Band gap and lattice parameter a for a set of crystals of space group P-4m2 that contain oxygen

Calculations with AM05 in VASP were carried out for 11 crystals of space group P-4m2 that contain oxygen, and the resulting band gap and lattice parameter a are tabulated below.

| crystal | band gap (eV) | a (Å) |
|---|---|---|
| ZrHfO4 | 4.2 | 3.569 |
| NbInO4 | 2.0 | 3.505 |
| YTaO4 | 2.3 | 3.556 |
| HfSn3O8 | 1.4 | 3.560 |
| LaNbO4 | 1.4 | 3.604 |
| YNbO4 | 1.7 | 3.556 |
| NbAlO4 | 2.2 | 3.377 |
| LuNbO4 | 1.4 | 3.536 |
| HfTi3O8 | 2.3 | 3.418 |
| NbGaO4 | 2.3 | 3.407 |
| Zr3HfO8 | 4.1 | 3.579 |

At one end of the range lies LaNbO4, whose lattice parameter a of 3.604 Å is the largest in the table. At the other end lies NbAlO4, with 3.377 Å. The lattice parameter a and the band gap appear to vary independently of each other in this set.